Crystals of space group P4/nmm that contain germanium, calculated density and volume per atom

We ran r2SCAN+rVV10 calculations in VASP for 10 crystals of space group P4/nmm that contain germanium. The table shows the resulting density and volume per atom. The mean atomic mass is not a calculated result. It follows from the formula.

| crystal | density (g/cm³) | mean atomic mass (u) | volume per atom (Å³) |
|---|---|---|---|
| CdGeO2 | 6.3 | 54.3 | 14.3 |
| GeO | 5.4 | 44.3 | 13.6 |
| TiVGe | 6.4 | 57.1 | 14.9 |
| TaPtGe | 14.7 | 149.6 | 16.9 |
| HfTiGe | 9.1 | 99.7 | 18.1 |
| HfGeSe | 9.8 | 110.0 | 18.6 |
| GeSnO2 | 6.0 | 55.8 | 15.4 |
| MgGeO2 | 3.6 | 32.2 | 15.0 |
| ZrTiGe | 6.4 | 70.6 | 18.4 |
| TaPdGe | 11.9 | 120.0 | 16.7 |

The largest volume per atom in the table belongs to HfGeSe, at 18.6 Å³. The smallest belongs to GeO, at 13.6 Å³. The mean atomic mass tends to follow the volume per atom. Higher values of one mostly come with higher values of the other. ZrTiGe breaks the pattern when set beside TaPdGe. Its volume per atom is larger (18.4 Å³ against 16.7 Å³). Its mean atomic mass, however, is lower (70.6 u against 120.0 u). HfGeSe and TaPtGe are another exception. HfGeSe has the larger volume per atom, with 18.6 Å³ against 16.9 Å³. Yet its mean atomic mass is lower, with 110.0 u against 149.6 u.